# Crystals of space group P-4m2 that contain sulfur: mean nearest-neighbour distance, maximum zone-centre phonon frequency without LO shift and minimum optical phonon frequency

The table lists the mean nearest-neighbour distance, maximum zone-centre phonon frequency without LO shift and minimum optical phonon frequency of 7 crystals of space group P-4m2 that contain sulfur. All values were calculated with Stillinger-Weber in LAMMPS.

| crystal | mean nearest-neighbour distance (Å) | max. phonon at Γ, no LO shift (cm⁻¹) | min. optical phonon at Γ (cm⁻¹) |
|---|---|---|---|
| Zn3HgS4 | 2.3719 | 459 | 54 |
| Zn2SeS | 2.3893 | 441 | 139 |
| Zn4TeS3 | 2.4034 | 452 | 66 |
| Cd2SeS | 2.5587 | 368 | 118 |
| Hg2SeS | 2.5663 | 338 | 70 |
| Cd4TeS3 | 2.5706 | 377 | 67 |
| Hg4Se3S | 2.6001 | 336 | 44 |

Crystals with a larger mean nearest-neighbour distance mostly have a lower maximum zone-centre phonon frequency without LO shift. This is a trend, not a strict rule. Zn4TeS3 and Zn2SeS go against this trend. The mean nearest-neighbour distance of Zn4TeS3 is larger (2.4034 Å against 2.3893 Å). But its maximum zone-centre phonon frequency without LO shift is higher (452 cm⁻¹ against 441 cm⁻¹). We can follow one element down its group: Zn2SeS 2.3893 Å, Cd2SeS 2.5587 Å, Hg2SeS 2.5663 Å. The mean nearest-neighbour distance grows from each crystal to the next.